# A look at band gap and density in crystals that contain calcium

What follows are the calculated band gap and density of 11 crystals that contain calcium. The method was PBEsol, and the program was the unnamed code.

| crystal | band gap (eV) | density (g/cm³) |
|---|---|---|
| Ca3CdF8 (Pm-3m) | 5.0 | 4.0 |
| Sr2CaTi3O9 (P4/mmm) | 1.9 | 4.8 |
| CaBi2O6 (Pmn2_1) | 0.5 | 7.1 |
| CaZn2Sb2 (P-3m1) | 0.0 | 5.6 |
| CaTiGa4 (P6/mmm) | 0.0 | 5.7 |
| CaCuS2 (P4/mmm) | 0.0 | 3.6 |
| Ca2MgGe2Pb (I-4) | 0.0 | 4.6 |
| CaSn3Se3S (Pm-3m) | 0.0 | 5.4 |
| Ca2Zn5Ni5 (P-3m1) | 0.0 | 6.6 |
| CaCu5 (P6/mmm) | 0.0 | 6.8 |
| Sr3Ca3Nb2O8 (Fmmm) | 0.0 | 5.3 |

CaBi2O6 has the highest density in the table. The lowest belongs to CaCuS2. The density and the band gap do not follow each other in any obvious way.